For 10 hafnium-doped crystals, the change in volume per atom, maximum gap near the Fermi level and distance to the site's neighbours were calculated with r2SCAN+rVV10 using the unnamed code and are given below.

```
crystal,crystal structure,defect,change in volume (%),max. gap near the Fermi level (eV),mean distance to neighbours (Å)
ScVO4,I4_1/amd,"Hf-doped, cell of 48 atoms",2.02,3.004,1.9263
YVO4,I4_1/a,"Hf-doped, cell of 24 atoms",2.67,2.851,1.9630
TiO2,Pnma,"Hf-doped, cell of 24 atoms",2.84,3.039,2.0617
BaZrO3,cubic perovskite,"Hf-doped, cell of 40 atoms",-0.25,3.773,2.0859
In2Si2O7,C2/m,"Hf-doped, cell of 33 atoms",1.21,3.536,2.0878
InGaZnO4,R3m,"Hf-doped, cell of 49 atoms",0.72,1.768,2.1103
CuSbS2,Pnma,"Hf-doped, cell of 32 atoms",-1.75,0.324,2.5023
WSe2,P6_3/mmc,"Hf-doped, cell of 24 atoms",1.65,0.696,2.6048
ZnTe,zinc blende,"Hf-doped, cell of 32 atoms",1.69,1.442,2.7873
GeSb2Te4,R3m,"Hf-doped, cell of 28 atoms",-0.22,0.377,2.9054
```

Crystals with a larger maximum gap near the Fermi level mostly have a smaller distance to the site's neighbours. Hf-doped BaZrO3 does not follow this tendency: its maximum gap near the Fermi level is larger than that of Hf-doped ScVO4 (3.773 eV compared with 3.004 eV), yet its distance to the site's neighbours is larger (2.0859 Å compared with 1.9263 Å).